Formation energy, density and mean nearest-neighbour distance across crystals of space group R-3m

For 11 crystals of space group R-3m we calculated the formation energy, density and mean nearest-neighbour distance with PBEsol in VASP, and the table collects those values.

```
crystal	formation energy (eV/atom)	density (g/cm³)	mean nearest-neighbour distance (Å)
TaNbSi2	-0.168	8.3	2.550
ZnPb6Se7	-0.497	8.2	2.973
LiBiTe2	-0.520	6.9	3.023
MnCdSe2	-0.362	6.5	2.708
SiGe3Sn2N8	-0.209	6.5	1.974
Zn2AsI	-0.168	6.4	2.684
Fe3Co3O8	-1.149	5.9	1.885
BaSnTe2	-0.959	5.8	3.274
RbBiS2	-0.810	5.3	2.951
Li3AgSe2	-0.725	4.7	2.519
Li3AgBr4	-1.341	4.5	2.735
```

For density, the two ends are TaNbSi2 at 8.3 g/cm³ and Li3AgBr4 at 4.5 g/cm³. If you sort by formation energy, you'll see that the density mostly goes up along with it, so a higher formation energy tends to come with a higher density. Against the trend, Zn2AsI has a higher formation energy than ZnPb6Se7, −0.168 eV/atom against −0.497 eV/atom, and a density that is lower, 6.4 g/cm³ against 8.2 g/cm³. The 3 crystals that contain lithium have a mean density of 5.4 g/cm³, and the rest have one of 6.6 g/cm³.